# Maximum zone-centre phonon frequency without LO shift and elastic constant C44 across crystals of space group P3m1

PET-OMat-S calculations in UPET 0.3.1 gave the maximum zone-centre phonon frequency without LO shift and elastic constant C44 listed here for 12 crystals of space group P3m1.

| crystal | max. phonon at Γ, no LO shift (cm⁻¹) | C44 (GPa) |
|---|---|---|
| Ti2VSiC4 | 764 | 59.68 |
| Ti2Fe8WMo | 373 | 67.08 |
| Ta2WMoP4 | 437 | 182.93 |
| AlCo5Ag6 | 258 | 27.15 |
| Ti2MoCN2 | 644 | 132.69 |
| In2Ni2Au | 222 | 30.36 |
| Al4GaInN6 | 821 | 92.82 |
| Ti3Al2Mo3C4 | 653 | 130.68 |
| Mg2ZnTe2S | 355 | 11.97 |
| In3Co3Ni2Pd4 | 212 | 12.86 |
| Al4GaInAs6 | 369 | 31.94 |
| AlGa5As2P4 | 430 | 34.72 |

Where the maximum zone-centre phonon frequency without LO shift is higher, the elastic constant C44 is usually higher too. Ti2VSiC4 goes against this: its maximum zone-centre phonon frequency without LO shift is higher than that of Ta2WMoP4 (764 cm⁻¹ against 437 cm⁻¹), yet its elastic constant C44 is lower (59.68 GPa against 182.93 GPa). Of all entries, Al4GaInN6 has the highest maximum zone-centre phonon frequency without LO shift (821 cm⁻¹) and In3Co3Ni2Pd4 the lowest maximum zone-centre phonon frequency without LO shift (212 cm⁻¹). Crystals that contain carbon (3 in the table) average 687 cm⁻¹ in maximum zone-centre phonon frequency without LO shift, the rest 386 cm⁻¹.